For 10 elemental crystals, the table gives density, mean nearest-neighbour distance and maximum zone-centre phonon frequency without LO shift. The values come from vdW-DF-cx calculations run in SIESTA 5.4.2.

```
crystal  structure  density (g/cm³)  mean nearest-neighbour distance (Å)  max. phonon at Γ, no LO shift (cm⁻¹)
Tl             hcp           11.420                                 3.43                                    86
Mg             hcp            1.764                                 3.18                                   264
In        I4_1/amd            6.926                                 3.07                                   118
Sn        I4_1/amd            7.054                                 3.06                                   131
Cd             hcp            8.892                                 2.95                                    97
Ti             hcp            4.705                                 2.85                                   193
Ge        I4_1/amd            6.234                                 2.70                                   143
Rh        P6_3/mmc           12.460                                 2.69                                   247
Si         diamond            2.262                                 2.37                                   516
C          diamond            3.489                                 1.55                                  1309
```

The largest mean nearest-neighbour distance in the table belongs to Tl, at 3.43 Å, and the smallest to C, at 1.55 Å. On the whole, maximum zone-centre phonon frequency without LO shift runs against mean nearest-neighbour distance: where the mean nearest-neighbour distance is larger, the maximum zone-centre phonon frequency without LO shift tends to be lower. Compare Mg with Cd. Mg has the larger mean nearest-neighbour distance, 3.18 Å against 2.95 Å, and still its maximum zone-centre phonon frequency without LO shift of 264 cm⁻¹ is higher than the 97 cm⁻¹ of Cd.